### Formation energy, density and mean nearest-neighbour distance computed for crystals that contain cobalt

Calculations with r2SCAN in VASP 6.6.1 yielded the formation energy, density and mean nearest-neighbour distance of 9 crystals that contain cobalt, which are listed below.

| crystal | formation energy (eV/atom) | density (g/cm³) | mean nearest-neighbour distance (Å) |
|---|---|---|---|
| CoNiRu2Si8 (P2/m) | -0.334 | 5.48 | 2.3138 |
| CoPb2TeO6 (Fm-3m) | -1.243 | 9.18 | 2.1121 |
| CoW4P (P4/mcc) | -0.060 | 16.40 | 2.4835 |
| TaAlCoCu (Pmm2) | 0.003 | 10.12 | 2.4294 |
| FeCo2Pb (Heusler) | 0.265 | 11.26 | 2.6324 |
| Co5Ir3Mo8 (Fmm2) | -0.010 | 12.55 | 2.6192 |
| CoNiGe2 (Pmc2_1) | -0.207 | 8.35 | 2.3182 |
| CoNiIrSi6 (P3m1) | -0.436 | 6.52 | 2.3131 |
| CoPd3Te2Se2 (P3m1) | -0.231 | 8.59 | 2.6405 |

The data suggest that the formation energy is generally higher in crystals whose mean nearest-neighbour distance is larger. Not all crystals follow this pattern. The mean nearest-neighbour distance is larger for CoPd3Te2Se2 (2.6405 Å) than for TaAlCoCu (2.4294 Å), whereas the formation energy of CoPd3Te2Se2 (-0.231 eV/atom) is lower than that of TaAlCoCu (0.003 eV/atom).